This table gives the band gap, density and mean nearest-neighbour distance of 11 crystals that contain sodium. Every value was computed with rev-vdW-DF2 using CP2K 2026.2.

\begin{tabular}{lrrr}
\hline
crystal & band gap (eV) & density (g/cm³) & mean nearest-neighbour distance (Å) \\
\hline
NaInF4 (R-3m) & 3.9 & 4.485 & 2.21 \\
Na4HF3 (Pm-3m) & 5.3 & 2.461 & 2.33 \\
NaLiSc2S4 (P4/mmm) & 0.0 & 2.836 & 2.56 \\
NaLiCl2 (P4/mmm) & 5.4 & 2.092 & 2.71 \\
NaLi3Cl4 (Pm-3m) & 5.7 & 2.084 & 2.64 \\
CsRbNaScF6 (P4/nmm) & 7.0 & 3.934 & 2.27 \\
NaScO2 (R-3m) & 4.1 & 3.544 & 2.21 \\
NaInBr4 (R-3m) & 0.5 & 4.264 & 2.81 \\
NaCu3Ru2S6 (C2/m) & 0.0 & 4.253 & 2.24 \\
NaBiTe2 (R-3m) & 1.0 & 6.013 & 3.21 \\
Na2O (antifluorite) & 1.9 & 2.421 & 2.40 \\
\hline
\end{tabular}

Here, mean nearest-neighbour distance and band gap show no consistent connection. For NaInF4 and NaCu3Ru2S6, the mean nearest-neighbour distance hardly differs (2.21 Å against 2.24 Å), while the band gap does (3.9 eV against 0.0 eV).